**Table of Debye temperature, formation energy and static permittivity for crystals of 5 elements**

Below are 6 crystals of 5 elements. For each one, VASP calculations at the PBEsol level give the Debye temperature, formation energy and static permittivity shown.

| crystal | structure | elastic Debye temperature (K) | formation energy (eV/atom) | static relative permittivity |
|---|---|---|---|---|
| BaSrScTaO6 | F-43m | 532.72 | -3.290 | 81.55 |
| KBaNbPbO6 | F-43m | 477.73 | -2.236 | 36.68 |
| ZrSiGeSnO8 | Pm | 666.87 | -2.360 | 18.23 |
| ZrHfSiGeO8 | I-4m2 | 588.13 | -2.958 | 13.51 |
| Zn3SiGe2C3S3 | P31m | 546.28 | -0.056 | 11.39 |
| CsPTeH2O3 | Cm | 215.20 | -1.450 | 6.39 |

The formation energy is highest for Zn3SiGe2C3S3, at -0.056 eV/atom, and lowest for BaSrScTaO6, at -3.290 eV/atom. In general, a higher static permittivity goes with a lower formation energy in this table. KBaNbPbO6 and ZrHfSiGeO8 go against the tendency. The static permittivity of KBaNbPbO6 is higher (36.68, compared with 13.51), and still its formation energy is higher: -2.236 eV/atom compared with -2.958 eV/atom.